The data set covers 16 crystals that contain gallium. Their minimum optical phonon frequency, mean nearest-neighbour distance and bulk modulus are computed values, from PET-OMat-S calculations run in UPET.

| crystal | min. optical phonon at Γ (cm⁻¹) | mean nearest-neighbour distance (Å) | bulk modulus (GPa) |
|---|---|---|---|
| Ga2InAuSb4 (Pmm2) | 26.6 | 2.71 | 42.86 |
| Ga3InSb2As2 (Amm2) | 34.4 | 2.59 | 47.54 |
| BaGa3Cu (I4mm) | 70.8 | 2.74 | 50.05 |
| Ga7SbAs6 (I-4m2) | 42.2 | 2.51 | 56.55 |
| GaNi2As (Pmn2_1) | 96.3 | 2.37 | 129.29 |
| NbGaCS (R3m) | 119.9 | 2.26 | 97.82 |
| Ga2In3P5 (R3m) | 41.3 | 2.47 | 63.58 |
| AlGa2In2Sb5 (R3m) | 26.1 | 2.73 | 41.54 |
| Y5GaN6 (P-6m2) | 77.3 | 2.28 | 126.60 |
| GaIn4Sb3As2 (R3m) | 25.1 | 2.73 | 41.16 |
| GaInBiP (R3m) | 39.2 | 2.53 | 43.89 |
| Ga3SbAsP (Imm2) | 59.8 | 2.50 | 56.97 |
| YSc2GaN4 (P1) | 115.2 | 2.14 | 141.34 |
| La2Ga4FeNi (Amm2) | 59.9 | 2.65 | 74.15 |
| AlGa5As6 (R3) | 56.2 | 2.49 | 59.85 |
| GaTlFe2Co4 (R-3m) | 94.3 | 2.44 | 157.68 |

There is a broad tendency for a higher bulk modulus to go with a higher minimum optical phonon frequency. The trend does not hold for Ga2In3P5 and BaGa3Cu. Although Ga2In3P5 has the higher bulk modulus of the two (63.58 GPa versus 50.05 GPa), its minimum optical phonon frequency of 41.3 cm⁻¹ is lower than that of BaGa3Cu (70.8 cm⁻¹).

The same holds for GaTlFe2Co4 compared with NbGaCS: although the bulk modulus of GaTlFe2Co4 (157.68 GPa) is higher than that of NbGaCS (97.82 GPa), the minimum optical phonon frequency of GaTlFe2Co4 is lower, at 94.3 cm⁻¹ against 119.9 cm⁻¹. The 6 crystals that contain indium have a mean bulk modulus of 46.76 GPa. For the remaining entries the mean is 95.03 GPa. The values of bulk modulus span from 41.16 GPa (GaIn4Sb3As2) up to 157.68 GPa (GaTlFe2Co4).